The table below lists the change in volume per atom and substitution energy of 19 point defects in crystals that contain phosphorus, as calculated with SevenNet-l3i5 in SevenNet.

```
crystal      crystal structure                                                               defect  change in volume (%)  substitution energy (eV)
Li3PO4                  Pmn2_1                                            N-doped, cell of 32 atoms                   1.4                     5.501
Ga6PN5                      Cm                                            C-doped, cell of 24 atoms                   0.1                     1.787
Al4Ga2As5P                P3m1                                           Ge-doped, cell of 36 atoms                   0.4                     1.398
AlGaIn3P5                  R3m                                           Sb-doped, cell of 40 atoms                   1.4                     1.210
GaP                zinc blende                                           Cu-doped, cell of 54 atoms                  −1.0                     1.186
GaIn3P4                   Amm2                                           Fe-doped, cell of 32 atoms                  −2.3                     1.093
Cu2PS4                   I-42m                                           Sb-doped, cell of 56 atoms                   1.0                     1.028
AlInSbP                    R3m                                           Sn-doped, cell of 28 atoms                   2.9                     0.808
AlGaInP3                  P3m1                                           Mg-doped, cell of 24 atoms                   1.6                     0.438
MgGeP2                   I-42d                                           As-doped, cell of 32 atoms                   0.7                     0.125
In2PO5                     P-1                                            F-doped, cell of 32 atoms                   4.7                     0.006
LaZnPO                  P4/nmm  Al-doped, −2.4% biaxial strain in the (001) plane, cell of 32 atoms                   0.1                    −0.060
Al4As3P                    R3m                                           Se-doped, cell of 32 atoms                   1.1                    −0.131
BaPtP                    P2_13                                            S-doped, cell of 24 atoms                   0.9                    −0.218
Ga3In3As2P4               P3m1                                           Se-doped, cell of 36 atoms                   0.3                    −0.602
Na9Sb2P                   Immm                                           Te-doped, cell of 24 atoms                   1.9                    −1.167
GaInAsP                    R3m                                            O-doped, cell of 32 atoms                  −2.5                    −1.182
Na3P                  P6_3/mmc                                           Te-doped, cell of 24 atoms                   3.6                    −1.418
AlGa5P3N3                 P3m1                                            O-doped, cell of 48 atoms                   0.9                    −1.914
```

Knowing the change in volume per atom of a crystal in this table gave little indication of its substitution energy. Splitting the table gave a mean change in volume per atom of −0.1 % for the 9 crystals that contain gallium and of 1.8 % for the others. No crystal in the table exceeded F-doped In2PO5 in change in volume per atom (4.7 %), and none fell below O-doped GaInAsP (−2.5 %).